# Crystals that contain scandium, calculated Debye temperature, elastic constant C33 and minimum direct gap

The table below lists Debye temperature, elastic constant C33 and minimum direct gap for 14 crystals that contain scandium, calculated with PBE in the unnamed code.

```
crystal	elastic Debye temperature (K)	C33 (GPa)	minimum direct gap (eV)
ScInO3 (R32)	500.0	224.4	3.0
ScAlGaBiO6 (R3)	485.6	203.7	3.2
Sc3AlN4 (R-3m)	876.6	452.6	1.5
ScPO4 (I-4)	352.7	65.5	5.2
YSc3GaN5 (R3m)	648.3	386.5	1.3
Sc3GaN4 (R-3m)	715.2	411.9	1.6
Sc4AlN5 (R-3m)	874.4	445.8	1.3
Sc3AlInN5 (R3m)	711.6	407.3	1.7
LuScAlBiO6 (R3)	434.3	190.5	2.7
ScAlO3 (R3c)	764.7	249.2	4.8
ScAlBi2O6 (R3)	375.9	155.3	1.9
ScAlIn2O6 (R3)	527.2	240.6	2.8
YSc2InN4 (R3m)	614.6	348.2	1.6
ScGa5N6 (P3m1)	553.9	312.5	1.9
```

In most pairs of crystals, the one with the higher Debye temperature also has the higher elastic constant C33. ScAlO3 and YSc3GaN5 do not fit this pattern. Debye temperature is higher for ScAlO3 (764.7 K against 648.3 K), while its elastic constant C33 is lower (249.2 GPa against 386.5 GPa). The 7 entries that contain oxygen have an average elastic constant C33 of 189.9 GPa, compared with 395.0 GPa for all other entries.